### Computed heat capacity at 300 K and formation energy of crystals of space group Pm-3m

For 11 crystals of space group Pm-3m, the heat capacity at 300 K and formation energy were computed with VASP 6.6.1 using PBEsol. The values are collected in the table below.

| crystal | isobaric heat capacity at 300 K (J/(K·mol of atoms)) | formation energy (eV/atom) |
|---|---|---|
| Ti3NbH8 | 9.4 | -0.5310 |
| ScIn3N4 | 21.3 | -0.3664 |
| CoNi3Si8 | 21.5 | -0.5173 |
| Ti3CdC | 21.5 | -0.5095 |
| Y3TlC | 23.0 | -0.5616 |
| Sc4Sb3P | 24.0 | -1.0303 |
| Y4BiAs3 | 24.3 | -1.3602 |
| Na8Se3S | 24.5 | -1.0432 |
| LaY3Se4 | 24.9 | -1.8679 |
| La3YSe4 | 25.0 | -1.9602 |
| La4PTe3 | 25.1 | -1.5503 |

Within this set, ScIn3N4 shows the highest formation energy and La3YSe4 the lowest. The table shows a general tendency for the heat capacity at 300 K to decrease with increasing formation energy, even if individual crystals depart from it. The tendency is not without exceptions. Thus Ti3CdC has a higher formation energy than Ti3NbH8 (-0.5095 eV/atom against -0.5310 eV/atom), yet its heat capacity at 300 K is higher: 21.5 J/(K·mol of atoms) compared with 9.4 J/(K·mol of atoms). Averaged over the 3 crystals that contain lanthanum, the formation energy is -1.7928 eV/atom, whereas the others average -0.7399 eV/atom.